Films that contain indium: surface energy and density of states near the Fermi level

The table below gives the surface energy and density of states near the Fermi level of 9 films that contain indium. All values were obtained from PBE calculations carried out in CP2K.

```
crystal        crystal structure    film  surface energy (J/m²)  DOS within 0.2 eV of the Fermi level (states/eV per atom)
Mg3ZnIn2(010)              P-62m  14.9 Å                   0.52                                                      0.394
InSn2(100)                  P2_1   8.9 Å                   0.30                                                      0.409
Sc2In(11-20)            P6_3/mmc   5.1 Å                   1.10                                                      1.931
Hf4InAg(100)                C2/m  17.5 Å                   2.69                                                      1.093
InSn(010)                   Cmme   9.3 Å                   0.34                                                      0.500
InN(110)               rock salt   6.6 Å                   1.32                                                      0.201
AlIn(101)                 P4/mmm   7.7 Å                   0.38                                                      0.420
InAuPdPt(110)               Pmm2   9.5 Å                   0.88                                                      0.393
LiInO(110)                P4/mmm   4.3 Å                   0.46                                                      0.211
```

The surface energy gives no useful indication of the density of states near the Fermi level for the crystals listed here. Values of the density of states near the Fermi level range from 0.201 states/eV per atom for InN(110) to 1.931 states/eV per atom for Sc2In(11-20).